Band gap, formation energy, effective hole mass and mean nearest-neighbour distance of crystals of four elements

What follows is a table of band gap, formation energy, effective hole mass and mean nearest-neighbour distance for 11 crystals of four elements, computed with r2SCAN in VASP.

| crystal | structure | band gap (eV) | formation energy (eV/atom) | hole mass (mₑ) | mean nearest-neighbour distance (Å) |
|---|---|---|---|---|---|
| SrCaTi2O6 | P4mm | 2.3 | -3.4433 | 1.3 | 2.08 |
| AlIn4As4P | Imm2 | 0.6 | -0.4310 | 0.3 | 2.55 |
| LuScAl2S6 | P2_1/c | 1.2 | -1.5971 | 0.7 | 2.36 |
| Bi4Se4I3Cl | Pm | 1.8 | -0.6025 | 1.1 | 2.86 |
| Zn3HgSe2S2 | Pmm2 | 1.1 | -0.7176 | 0.3 | 2.41 |
| MgHg2PbTe4 | R3m | 0.5 | -0.4088 | 0.2 | 2.87 |
| Ba3AsPS8 | P3m1 | 1.7 | -1.4071 | 0.8 | 2.33 |
| K6NbVSe8 | R3 | 1.6 | -1.2786 | 1.2 | 2.71 |
| CsSnI2Cl | P4/mmm | 0.5 | -1.3235 | 0.1 | 3.20 |
| BeCd5SeS5 | Cm | 1.7 | -0.7985 | 0.5 | 2.41 |
| Mg3ZnSi2O8 | R-3m | 4.6 | -2.8623 | 1.4 | 1.78 |

The formation energy is highest for MgHg2PbTe4 (-0.4088 eV/atom) and lowest for SrCaTi2O6 (-3.4433 eV/atom). As a rough guide, the crystals whose formation energy is higher are mostly also the ones whose mean nearest-neighbour distance is larger. The tendency does not hold for AlIn4As4P and CsSnI2Cl. Although AlIn4As4P has a higher formation energy (-0.4310 eV/atom against -1.3235 eV/atom), its mean nearest-neighbour distance (2.55 Å) is smaller than that of CsSnI2Cl (3.20 Å).